### Crystals that contain gallium: effective hole mass, density, birefringence and Debye temperature

For 6 crystals that contain gallium, we calculated the effective hole mass, density, birefringence and Debye temperature with PBEsol in VASP, and the results are gathered in the table below.

| crystal | hole mass (mₑ) | density (g/cm³) | birefringence, extraordinary less ordinary index | elastic Debye temperature (K) |
|---|---|---|---|---|
| GaSiO3 (P-31m) | 0.6 | 4.21 | 0.07 | 618.5 |
| AlGa2B3N6 (P31m) | 0.8 | 4.64 | 0.06 | 895.7 |
| Al2Ga3InN6 (P31m) | 0.5 | 5.50 | 0.03 | 624.3 |
| Be2GaCuS4 (I-42m) | 0.5 | 3.59 | 0.02 | 485.6 |
| Ga3BP4 (P-43m) | 0.3 | 4.04 | 0.00 | 507.1 |
| ScGaO3 (R32) | 2.8 | 5.06 | -0.07 | 613.9 |

Among these crystals, AlGa2B3N6 has the highest Debye temperature, at 895.7 K, and Be2GaCuS4 the lowest Debye temperature, at 485.6 K. Crystals with a higher Debye temperature mostly have a higher density as well, although this is a tendency rather than a strict rule.

Compare GaSiO3 with ScGaO3. Although the Debye temperature of GaSiO3 (618.5 K) is higher than that of ScGaO3 (613.9 K), the density of GaSiO3 (4.21 g/cm³) is lower than that of ScGaO3 (5.06 g/cm³). Although GaSiO3 and Al2Ga3InN6 share nearly the same Debye temperature, 618.5 K and 624.3 K, they differ clearly in density, which is 4.21 g/cm³ for GaSiO3 and 5.50 g/cm³ for Al2Ga3InN6.